# A data brief on elemental crystals: density of states near the Fermi level and bulk modulus

This brief collects calculated values of density of states near the Fermi level and bulk modulus for 18 elemental crystals. All calculations were done with WC in GPAW.

| crystal | structure | DOS within 0.2 eV of the Fermi level (states/eV per atom) | bulk modulus (GPa) |
|---|---|---|---|
| Sc | fcc | 1.85 | 54.2 |
| Pt | fcc | 1.84 | 275.9 |
| Ti | fcc | 1.65 | 116.9 |
| Ni | fcc | 1.64 | 227.8 |
| Hf | fcc | 1.45 | 109.7 |
| Zr | fcc | 1.44 | 96.1 |
| Ta | bcc | 1.32 | 207.6 |
| Rh | fcc | 1.32 | 285.8 |
| Ba | bcc | 1.22 | 9.4 |
| Co | fcc | 1.15 | 239.4 |
| Ru | fcc | 1.06 | 333.4 |
| Mo | bcc | 0.62 | 276.3 |
| Li | fcc | 0.50 | 13.4 |
| Li | bcc | 0.48 | 13.4 |
| Na | bcc | 0.46 | 7.5 |
| W | bcc | 0.46 | 321.4 |
| Sn | diamond | 0.07 | 42.2 |
| Ge | diamond | 0.02 | 68.1 |

Of all entries, Ge shows the lowest density of states near the Fermi level, 0.02 states/eV per atom, while Sc shows the highest, 1.85 states/eV per atom. Knowing the bulk modulus of a crystal here says little about its density of states near the Fermi level. Of the crystals listed, 10 have the fcc structure. Their mean density of states near the Fermi level is 1.39 states/eV per atom, compared with 0.58 states/eV per atom for the others. The bulk modulus of Pt, 275.9 GPa, is close to the 276.3 GPa of Mo. Their values of the density of states near the Fermi level are well apart, 1.84 states/eV per atom and 0.62 states/eV per atom.